For 9 crystals that contain platinum, the elastic constant C12, formation energy and elastic constant C33 were calculated with PET-MAD-S 1.6, using UPET 0.3.1, and are collected in the table below.

```
crystal   structure  C12 (GPa)  formation energy (eV/atom)  C33 (GPa)
TlPt5Pb      P4/mmm     130.03                     -0.0431     168.82
Cu3Pt2         R-3m     126.03                     -0.0466     270.99
Pt5PbSb      P4/mmm     147.48                     -0.1158     183.59
Al5PtW2      P4/mmm     163.59                     -0.1712     285.93
InPt6Bi      P4/mmm     152.27                     -0.2650     238.27
Pt4Bi7Sb         R3      67.88                     -0.2978     137.82
InHgPt         P3m1      82.59                     -0.3046     114.13
Sr2LiPt         R3m      19.11                     -0.5519      36.49
LaGaPt        P-62m      62.58                     -1.0927     142.83
```

As a tendency, a higher elastic constant C12 goes with a higher formation energy. A few crystals may depart from it. Compare Al5PtW2 with TlPt5Pb: the elastic constant C12 is higher for Al5PtW2 (163.59 GPa) than for TlPt5Pb (130.03 GPa), while the formation energy of Al5PtW2 (-0.1712 eV/atom) is lower than that of TlPt5Pb (-0.0431 eV/atom). This is an exception to the tendency. InPt6Bi and Cu3Pt2 also go against the tendency. The elastic constant C12 of InPt6Bi is higher, 152.27 GPa compared with 126.03 GPa, but its formation energy is lower, with -0.2650 eV/atom against -0.0466 eV/atom for Cu3Pt2. The highest formation energy belongs to TlPt5Pb, at -0.0431 eV/atom. The lowest formation energy belongs to LaGaPt, at -1.0927 eV/atom.